# Results for point defects in crystals that contain bromine: maximum atomic spin moment and gap between filled and empty levels

Calculated values of maximum atomic spin moment and gap between filled and empty levels are given for 6 point defects in crystals that contain bromine. All calculations were carried out in GPAW 26.7.0 at the HSE06@PBE level. Relaxed structures from PBE served as input for the calculations reported here.

```json
[
  {"crystal": "BeBr2", "crystal structure": "P3_121", "defect": "B-doped, cell of 27 atoms", "max. spin moment of an atom (μB)": 0.17, "gap between filled and empty levels (eV)": 2.6},
  {"crystal": "CsK3Br4", "crystal structure": "Im-3m", "defect": "S-doped, cell of 32 atoms", "max. spin moment of an atom (μB)": 0.43, "gap between filled and empty levels (eV)": 1.8},
  {"crystal": "Na6BrCl5", "crystal structure": "Cmmm", "defect": "Pb-doped, cell of 24 atoms", "max. spin moment of an atom (μB)": 0.21, "gap between filled and empty levels (eV)": 1.4},
  {"crystal": "Li2BrCl", "crystal structure": "P4/mmm", "defect": "Li interstitial, cell of 33 atoms", "max. spin moment of an atom (μB)": 0.06, "gap between filled and empty levels (eV)": 1.3},
  {"crystal": "BaBrCl", "crystal structure": "P4/nmm", "defect": "Br vacancy, cell of 23 atoms", "max. spin moment of an atom (μB)": 0.02, "gap between filled and empty levels (eV)": 0.6},
  {"crystal": "CsLiBr2", "crystal structure": "P4/nmm", "defect": "Br vacancy (6-fold site), cell of 31 atoms", "max. spin moment of an atom (μB)": 0.02, "gap between filled and empty levels (eV)": 0.6}
]
```

For most crystals in the table, a larger gap between filled and empty levels is accompanied by a larger maximum atomic spin moment. An exception to this tendency is B-doped BeBr2: its gap between filled and empty levels is larger than that of S-doped CsK3Br4 (2.6 eV against 1.8 eV), yet its maximum atomic spin moment is smaller (0.17 μB against 0.43 μB).